# Films that contain sulfur: band gap and electron affinity

Listed here are 9 films that contain sulfur with their band gap and electron affinity. I obtained every value from PBE0@PBE calculations run in GPAW 26.7.0. I took the structures from an earlier relaxation at the PBEsol level.

| crystal | crystal structure | film | band gap (eV) | electron affinity (eV) |
|---|---|---|---|---|
| Zn3Hg2S5(11-20) | – | 8 Å, S at the surface | 3.145 | 3.765 |
| Zr3S2O4(100) | – | 8 Å, S at the surface | 3.229 | 4.307 |
| BaHfS3(11-20) | P3m1 | 8.9 Å | 3.471 | 1.774 |
| BeCdSeS(11-20) | R3m | 5.8 Å | 3.902 | 3.093 |
| ZnCdSeS(11-20) | R3m | 4.1 Å | 3.941 | 3.021 |
| Zn3SeS2(100) | Imm2 | 3.9 Å | 4.596 | 2.570 |
| MgS(10-10) | P6_3mc | 6.9 Å | 4.807 | 2.518 |
| MgZnSeS(11-20) | P3m1 | 4.0 Å | 4.904 | 2.630 |
| RbSO2F(001) | P2_1/m | 13.6 Å | 6.463 | 1.272 |

I find the largest value of band gap for RbSO2F(001), 6.463 eV, and the smallest for Zn3Hg2S5(11-20), 3.145 eV. As a rule, a larger band gap goes with a smaller electron affinity here, with some exceptions. The tendency does not hold for MgZnSeS(11-20) and BaHfS3(11-20). Although MgZnSeS(11-20) has the larger band gap, 4.904 eV compared with 3.471 eV, its electron affinity of 2.630 eV is larger than the 1.774 eV of BaHfS3(11-20).